None of the numbers in this table were measured. They are the density of states near the Fermi level and formation energy of 12 crystals that contain nickel, computed with r2SCAN in VASP 6.6.1.

| crystal | DOS within 0.2 eV of the Fermi level (states/eV per atom) | formation energy (eV/atom) |
|---|---|---|
| NiPtIr2 (Pmmm) | 1.185 | 0.09 |
| NiMo3 (Cu3Au type) | 0.785 | 0.15 |
| InNi4Bi (P-6m2) | 0.691 | 0.12 |
| CoNi3Ag4 (R3m) | 0.667 | 0.29 |
| NiIrGe (Amm2) | 0.628 | -0.14 |
| Nb3Ni4 (I4/mmm) | 0.605 | -0.18 |
| Ni2CuSi (Heusler) | 0.494 | -0.34 |
| LiNi3Cu3Sn (Amm2) | 0.480 | -0.02 |
| AlNiCu (I4mm) | 0.427 | -0.36 |
| HfNiIrSi2 (Cccm) | 0.381 | -0.83 |
| NiSn4 (Ccce) | 0.379 | -0.02 |
| Co2NiPtSi4 (Pm) | 0.214 | -0.53 |

The highest formation energy belongs to CoNi3Ag4 (0.29 eV/atom), while HfNiIrSi2 has the lowest (-0.83 eV/atom). Crystals with a higher formation energy tend to have a higher density of states near the Fermi level as well.

One exception is NiSn4. Its formation energy of -0.02 eV/atom is higher than the -0.34 eV/atom of Ni2CuSi, but its density of states near the Fermi level, at 0.379 states/eV per atom, is lower than that of Ni2CuSi, at 0.494 states/eV per atom. On average, the formation energy is -0.57 eV/atom for the 3 crystals that contain silicon and -0.01 eV/atom for the remaining ones.